On the volume per atom and longitudinal speed of sound of crystals that contain titanium

For 13 crystals that contain titanium, the volume per atom and longitudinal speed of sound were computed with UPET using PET-OMAD-S. The values are collected in the table below. The mean atomic mass is not a calculated result. It follows directly from the chemical formula.

| crystal | structure | volume per atom (Å³) | mean atomic mass (u) | longitudinal speed of sound (km/s) |
|---|---|---|---|---|
| Ti2Zn5Ir | I4/mmm | 14.18 | 76.86 | 4.6 |
| TiW6 | Fmmm | 15.70 | 164.42 | 4.7 |
| TiNbCu4 | Amm2 | 13.19 | 65.83 | 5.0 |
| TiPtSi | Pnma | 14.54 | 90.34 | 5.4 |
| Ti2TaRu3 | Cmmm | 14.61 | 96.65 | 5.6 |
| Ti3TaSi4 | Pmmm | 14.56 | 54.61 | 5.8 |
| Ti2VMoN2 | Imm2 | 11.64 | 45.11 | 7.0 |
| HfTiCN | P4/mmm | 10.74 | 63.09 | 7.1 |
| HfTi2NbN4 | P-6m2 | 10.10 | 52.89 | 7.2 |
| TiNb2CN2 | Pm | 11.11 | 45.62 | 7.9 |
| TiNbCN | I-4m2 | 10.26 | 41.70 | 8.5 |
| ZrTiC2 | Pmmn | 11.34 | 40.78 | 8.6 |
| TiAlN2 | I-42d | 11.24 | 25.72 | 8.8 |

The table shows a general tendency for the longitudinal speed of sound to decrease with increasing mean atomic mass, even if individual crystals depart from it. The tendency is not without exceptions. Thus Ti2TaRu3 has a higher mean atomic mass than Ti2Zn5Ir (96.65 u against 76.86 u), yet its longitudinal speed of sound is higher: 5.6 km/s compared with 4.6 km/s. The highest longitudinal speed of sound in the table, 8.8 km/s, belongs to TiAlN2, whereas Ti2Zn5Ir has the lowest, 4.6 km/s. The 6 crystals that contain nitrogen have a mean longitudinal speed of sound of 7.8 km/s, compared with 5.7 km/s for the rest.